### Table of crystals that contain thallium with band gap and volume per atom

Below are 12 crystals that contain thallium. Their band gap and volume per atom were calculated with PBE. The program was VASP. Unlike the other values, the mean atomic mass is fixed by the formula. Whether all of these crystals can be made is not answered by such calculations. Some of them have only been studied on paper.

| crystal | structure | band gap (eV) | volume per atom (Å³) | mean atomic mass (u) |
|---|---|---|---|---|
| NbTl3Se4 | I-43m | 2.11 | 32.505 | 128 |
| TaTl3Se2S2 | Fmm2 | 2.03 | 31.522 | 127 |
| TlCdCl3 | cubic perovskite | 1.82 | 29.022 | 85 |
| Tl3SbS4 | I-43m | 1.44 | 30.663 | 108 |
| YTlSeS | R3m | 1.39 | 28.017 | 101 |
| Tl2HCl | P4/mbm | 0.97 | 25.785 | 111 |
| InTlSe2 | I4/mcm | 0.75 | 29.829 | 119 |
| GaInTl2Se4 | I-42m | 0.69 | 28.755 | 114 |
| NaTl | Cmmm | 0.00 | 29.061 | 114 |
| Na4Tl3Ag | P-4m2 | 0.00 | 26.348 | 102 |
| GaTlBi2 | P3m1 | 0.00 | 38.074 | 173 |
| AlTlBi2 | P4/mmm | 0.00 | 29.237 | 162 |

The mean atomic mass and the volume per atom tend to rise together. There may be exceptions. Compare Tl2HCl with TlCdCl3. Tl2HCl has a mean atomic mass of 111 u, TlCdCl3 one of 85 u. Still, Tl2HCl has a smaller volume per atom, with 25.785 Å³ against 29.022 Å³. GaInTl2Se4 and Tl3SbS4 are another exception. GaInTl2Se4 has the higher mean atomic mass, with 114 u against 108 u. Yet its volume per atom of 28.755 Å³ is smaller than that of Tl3SbS4, which is 30.663 Å³. The volume per atom ranges from 25.785 Å³ for Tl2HCl to 38.074 Å³ for GaTlBi2.